This table holds calculated values of mean nearest-neighbour distance, band gap and density for 8 crystals of four elements. The calculations used optB88-vdW and were run in SIESTA 5.4.2.

| crystal | structure | mean nearest-neighbour distance (Å) | band gap (eV) | density (g/cm³) |
|---|---|---|---|---|
| Cs2AgBiBr6 | Fm-3m | 3.067 | 1.293 | 4.8 |
| Zn2Cd3HgS6 | P3m1 | 2.472 | 0.747 | 4.9 |
| Zn2Cd3HgSe6 | P3m1 | 2.593 | 0.177 | 5.7 |
| Zn2Cd3HgTe6 | P3m1 | 2.781 | 0.267 | 5.8 |
| La2GaPd2As | Imm2 | 2.749 | 0.000 | 7.5 |
| HfTiCr2N4 | P2/m | 2.116 | 0.000 | 8.2 |
| Ti2Ta3Nb3C4 | P3m1 | 2.186 | 0.000 | 9.7 |
| HfTiTa2N4 | P2/m | 2.197 | 0.000 | 12.4 |

The table shows a tendency for the band gap to drop as the density rises. An exception appears between Zn2Cd3HgTe6 (density 5.8 g/cm³, band gap 0.267 eV) and Zn2Cd3HgSe6 (density 5.7 g/cm³, band gap 0.177 eV). The density is higher for Zn2Cd3HgTe6, but its band gap is larger. Going down the group in the series Zn2Cd3HgS6 0.747 eV, Zn2Cd3HgSe6 0.177 eV, Zn2Cd3HgTe6 0.267 eV, the band gap changes direction along the way.